Below are 19 crystals that contain nickel. For each one the table gives the electron–phonon coupling constant, elastic constant C44 and elastic constant C33, as calculated with PBEsol in the unnamed code.

\begin{tabular}{lrrrr}
\hline
crystal & structure & electron–phonon coupling λ & C44 (GPa) & C33 (GPa) \\
\hline
NiAuSnSb & P3m1 & 0.35 & 40.06 & 184 \\
Ti2Al2NiCu2Pt & P-4m2 & 0.36 & 106.02 & 199 \\
TaAl3Ni2 & P4/mmm & 0.30 & 128.84 & 213 \\
Al3NiCuRu & P4mm & 0.32 & 110.74 & 223 \\
Al3CoNiPt & P4mm & 0.43 & 115.97 & 226 \\
Al3NiPtIr & P4mm & 0.51 & 116.13 & 231 \\
YNi2Si2 & I4/mmm & 0.41 & 89.35 & 239 \\
Ti2NiW & P4/mmm & 0.49 & 64.09 & 279 \\
ZrNiSi4 & R-3m & 0.23 & 97.91 & 297 \\
Al3NiCu2 & P-3m1 & 0.26 & 56.46 & 301 \\
TiNiSi4 & R-3m & 0.28 & 107.40 & 301 \\
TaAlCoNi & P4mm & 0.34 & 135.14 & 306 \\
InNi6Sn & P-6m2 & 0.12 & 61.25 & 328 \\
ZrNi6Si4 & P-6m2 & 0.40 & 102.11 & 329 \\
Al3CoNiRu & P4mm & 0.15 & 126.42 & 336 \\
Ni2Pd2SiGe & P4mm & 0.12 & 70.97 & 338 \\
HfNiRuSi2 & I-4m2 & 0.36 & 93.71 & 355 \\
NiIrGe & P4/nmm & 0.77 & 10.34 & 371 \\
NiRhRu2 & P3m1 & 0.45 & 99.79 & 532 \\
\hline
\end{tabular}

For these crystals, elastic constant C44 and electron–phonon coupling constant do not follow each other in any clear way.